Volume per atom and minimum direct gap for a set of crystals of space group R-3m that contain nitrogen

I calculated the volume per atom and minimum direct gap of 8 crystals of space group R-3m that contain nitrogen with PBE+D3(BJ) in CP2K, and the results are in the table below.

```
crystal  volume per atom (Å³)  minimum direct gap (eV)
Ba2BrN                 29.073                    1.053
Sr2IN                  26.551                    1.911
Sr2BrN                 24.247                    1.929
Sr2NCl                 22.823                    1.894
Ca2BrN                 19.970                    2.349
Sr2NF                  18.917                    1.677
GaAlN2                  8.912                    2.732
MgSiN2                  8.416                    5.118
```

MgSiN2 has the largest minimum direct gap in the table, 5.118 eV, and Ba2BrN the smallest, 1.053 eV. There is a general tendency for the minimum direct gap to fall as the volume per atom rises, though not in every case. Compare Sr2BrN and Sr2NF: the volume per atom is larger for Sr2BrN (24.247 Å³, against 18.917 Å³), but the minimum direct gap is larger (1.929 eV, against 1.677 eV). In the series Ca2BrN 2.349 eV, Sr2BrN 1.929 eV, Ba2BrN 1.053 eV, only one element changes, moving down a group of the periodic table, and the minimum direct gap falls at every step.